### Table of maximum shift of a host atom, outward shift of the neighbours and maximum gap near the Fermi level, point defects in crystals that contain germanium

Below, 18 point defects in crystals that contain germanium with their maximum shift of a host atom, outward shift of the neighbours and maximum gap near the Fermi level, each value calculated at the PBEsol level in GPAW.

| crystal | crystal structure | defect | max. shift of a host atom (Å) | mean outward shift of neighbours (Å) | max. gap near the Fermi level (eV) |
|---|---|---|---|---|---|
| Si5Ge3 | P3m1 | Ge-on-Si antisite (site 3 of 5), cell of 32 atoms | 0.04 | 0.034 | 0.20 |
| Si3Ge4Sn | P-43m | Si-on-Ge antisite, cell of 32 atoms | 0.04 | −0.039 | 0.22 |
| GeTe | R3m | Te vacancy, cell of 31 atoms | 0.67 | −0.196 | 0.24 |
| SiGe5 | I-4m2 | Ge-on-Si antisite, cell of 30 atoms | 0.04 | 0.041 | 0.28 |
| Si3Ge7 | R3m | Si-on-Ge antisite (site 5 of 7), cell of 30 atoms | 0.04 | −0.039 | 0.33 |
| GeSb2Te3Se | – | Te vacancy (next to 3 Ge and 3 Sb), sheet, cell of 27 atoms | 0.34 | −0.093 | 0.35 |
| GeSb2Te4 | – | Ge-on-Te antisite (next to 3 Sb), sheet, cell of 28 atoms | 0.21 | −0.209 | 0.38 |
| SiGe | Cm | Ge-on-Si antisite (site 1 of 5), cell of 30 atoms | 0.04 | 0.040 | 0.43 |
| Si5Ge | C2/m | Si vacancy (site 3 of 5), cell of 23 atoms | 0.31 | −0.148 | 0.44 |
| Si5Ge2 | Cm | Ge-on-Si antisite (site 2 of 10), cell of 42 atoms | 0.04 | 0.040 | 0.45 |
| Si9Ge | I-4 | Si-on-Ge antisite, cell of 40 atoms | 0.04 | −0.040 | 0.47 |
| GeBiSbTe4 | – | Bi-on-Te antisite (next to 3 Bi), sheet, cell of 28 atoms | 0.12 | −0.102 | 0.48 |
| ZnGeP2 | I-42d | Ge-on-Zn antisite, cell of 32 atoms | 0.04 | 0.031 | 0.49 |
| Si7Ge | C2/m | Ge-on-Si antisite (site 1 of 7), cell of 32 atoms | 0.04 | 0.034 | 0.49 |
| GeSb2Te2Se2 | – | Sb vacancy (next to 6 Te), sheet, cell of 27 atoms | 0.51 | −0.137 | 0.67 |
| HfGeO4 | Cmmm | Ge-on-Hf antisite, −0.8% biaxial strain in the (010) plane, cell of 24 atoms | 0.14 | −0.106 | 1.71 |
| SiGeO4 | Cmmm | Ge-on-Si antisite, −1.5% biaxial strain in the (001) plane, cell of 24 atoms | 0.08 | 0.066 | 3.05 |
| Si3GeO8 | Cmmm | Ge-on-Si antisite (site 1 of 2), cell of 24 atoms | 0.08 | 0.065 | 3.57 |

As outward shift of the neighbours goes up, maximum shift of a host atom mostly goes down: entries with a larger outward shift of the neighbours usually show a smaller maximum shift of a host atom. The Ge-on-Si antisite in SiGeO4 and the Ge-on-Si antisite in Si5Ge3 do not fit the tendency. The outward shift of the neighbours of the Ge-on-Si antisite in SiGeO4 is larger (0.066 Å against 0.034 Å), while its maximum shift of a host atom is larger (0.08 Å against 0.04 Å). Of all entries, the Ge-on-Si antisite in SiGeO4 has the largest outward shift of the neighbours, at 0.066 Å. The Ge-on-Te antisite in GeSb2Te4 has the smallest, at −0.209 Å.